## Crystals of space group P-3m1: elastic constant C12, volume per atom and c-axis lattice thermal conductivity at 300 K

I run PET-OMAD-S calculations in UPET for 6 crystals of space group P-3m1, and the table shows the resulting elastic constant C12, volume per atom and c-axis lattice thermal conductivity at 300 K.

```
crystal   C12 (GPa)  volume per atom (Å³)  c-axis lattice thermal conductivity at 300 K (W/(m K))
Rb2PtC2       19.61                25.604                                                   14.51
CaMg2Sb2      27.06                27.690                                                    4.49
SrMg2As2      29.78                24.552                                                    6.35
CaMg2As2      34.74                22.895                                                    4.76
Sr2CaO3       56.67                15.682                                                    5.55
Y2O3         146.40                13.234                                                    4.36
```

The elastic constant C12 and the volume per atom mostly run against each other. A higher elastic constant C12 usually comes with a smaller volume per atom. Against this tendency, CaMg2Sb2 has a higher elastic constant C12 than Rb2PtC2 (27.06 GPa against 19.61 GPa) and yet a larger volume per atom (27.690 Å³ against 25.604 Å³). The mean elastic constant C12 is 30.53 GPa among the crystals that contain magnesium (there are 3) and 74.23 GPa among the others. The elastic constant C12 ranges from 19.61 GPa for Rb2PtC2 up to 146.40 GPa for Y2O3.